Minimum direct gaps for a set of crystals of space group I-42d

Below are 8 crystals of space group I-42d with their minimum direct gaps, as calculated using GPAW 26.7.0 with PW91. Before these calculations, all structures were relaxed using PBE. Unlike the other columns, the mean atomic mass is taken from the formula rather than calculated.

| crystal | mean atomic mass (u) | minimum direct gap (eV) |
|---|---|---|
| AlCuSe2 | 62.12 | 0.8 |
| AgGaS2 | 60.43 | 0.9 |
| AlAgTe2 | 97.51 | 1.0 |
| AlAgSe2 | 73.20 | 1.1 |
| ZnSiP2 | 38.85 | 1.4 |
| AlAgS2 | 49.74 | 1.8 |
| MgSiN2 | 20.10 | 3.7 |
| LiBO2 | 12.44 | 7.5 |

At the top of the minimum direct gap range sits LiBO2 with 7.5 eV. At the bottom is AlCuSe2 with 0.8 eV. Where minimum direct gap is larger, mean atomic mass is usually lower. Compare AlAgTe2 with AlCuSe2. The minimum direct gap of AlAgTe2 is larger (1.0 eV against 0.8 eV), yet its mean atomic mass (97.51 u) is higher than that of AlCuSe2 (62.12 u). For the 4 entries that contain aluminium, the mean minimum direct gap comes to 1.2 eV. For the rest it is 3.4 eV. Along the series AlAgS2 1.8 eV, AlAgSe2 1.1 eV, AlAgTe2 1.0 eV, one element moves down its group and the minimum direct gap falls at each step.